Outward shift of the neighbours, maximum shift of a host atom and defect formation energy for a set of point defects in crystals that contain silicon: calculated values

The following table contains 8 point defects in crystals that contain silicon. For each, the outward shift of the neighbours, maximum shift of a host atom and defect formation energy were computed with SevenNet-l3i5 in SevenNet.

| crystal | crystal structure | defect | mean outward shift of neighbours (Å) | max. shift of a host atom (Å) | defect formation energy (eV) |
|---|---|---|---|---|---|
| MgSiO3 | C2/m | Mg-on-Si antisite, cell of 30 atoms | 0.322 | 0.5 | 3.8 |
| BaAlCdSi2 | P3m1 | Si vacancy (next to 1 Al and 3 Cd), cell of 29 atoms | -0.054 | 0.1 | -0.1 |
| SiGe7 | R3m | Ge vacancy (site 3 of 3), +1.6% biaxial strain in the (111) plane, cell of 31 atoms | -0.377 | 0.4 | 1.9 |
| SiGe | Cm | Ge-on-Si antisite (next to 3 Ge and 1 Si), cell of 36 atoms | 0.047 | 0.0 | 0.0 |
| Si7Ge | Pm | Si vacancy (site 5 of 7), cell of 31 atoms | -0.273 | 0.4 | 2.3 |
| Al2SiO5 | Pnma | Si-on-Al antisite (6-fold site), cell of 32 atoms | -0.079 | 0.1 | 3.4 |
| SiGeO4 | Pmmm | O vacancy (next to 1 Ge and 2 Si), cell of 35 atoms | -0.172 | 0.8 | 4.4 |
| CoNiSi4 | R-3m | Co-on-Ni antisite, cell of 48 atoms | -0.024 | 0.0 | -0.5 |

Averaged over the 3 crystals that contain oxygen, the maximum shift of a host atom is 0.5 Å. For the others, the average is 0.2 Å. A larger maximum shift of a host atom mostly goes together with a higher defect formation energy in this table. The tendency does not hold for the Ge vacancy in SiGe7 and the Si-on-Al antisite in Al2SiO5: with 0.4 Å the maximum shift of a host atom of the Ge vacancy in SiGe7 is larger than the 0.1 Å of the Si-on-Al antisite in Al2SiO5, while the defect formation energy of the Ge vacancy in SiGe7, 1.9 eV, is lower than that of the Si-on-Al antisite in Al2SiO5, 3.4 eV.

Defect energies are stated for neutral defects, with atoms exchanged with the pure elements.